The table lists maximum atomic spin moment and maximum gap near the Fermi level for 8 nitrogen-doped crystals. All values were calculated with r2SCAN+rVV10 in the unnamed code. The crystal structures were relaxed beforehand with r2SCAN.

```
crystal	crystal structure	defect	max. spin moment of an atom (μB)	max. gap near the Fermi level (eV)
CsFeS2	Immm	N-doped, cell of 32 atoms	3.3	0.6
Li2MnO3	C2/m	N-doped, cell of 36 atoms	2.5	1.1
In2O3	Pbcn	N-doped, cell of 40 atoms	0.7	1.2
Al2Ga2GeO8	C2/m	N-doped, cell of 26 atoms	0.6	2.1
HfTiO4	P2_1/m	N-doped, cell of 24 atoms	0.6	2.2
KAuS	Cmcm	N-doped, cell of 24 atoms	0.6	1.2
Ba3SrMo4O16	P1	N-doped, cell of 48 atoms	0.6	2.4
Lu2TaNbO8	P2	N-doped, cell of 24 atoms	0.5	2.1
```

The maximum gap near the Fermi level is largest for N-doped Ba3SrMo4O16 (2.4 eV) and smallest for N-doped CsFeS2 (0.6 eV). In this table, a larger maximum gap near the Fermi level tends to go with a smaller maximum atomic spin moment. The tendency has exceptions. Compare N-doped Ba3SrMo4O16 with N-doped Lu2TaNbO8. The maximum gap near the Fermi level is 2.4 eV for N-doped Ba3SrMo4O16 and 2.1 eV for N-doped Lu2TaNbO8, so it is larger for N-doped Ba3SrMo4O16. The maximum atomic spin moment is 0.6 μB for N-doped Ba3SrMo4O16 and 0.5 μB for N-doped Lu2TaNbO8, which is larger for N-doped Ba3SrMo4O16.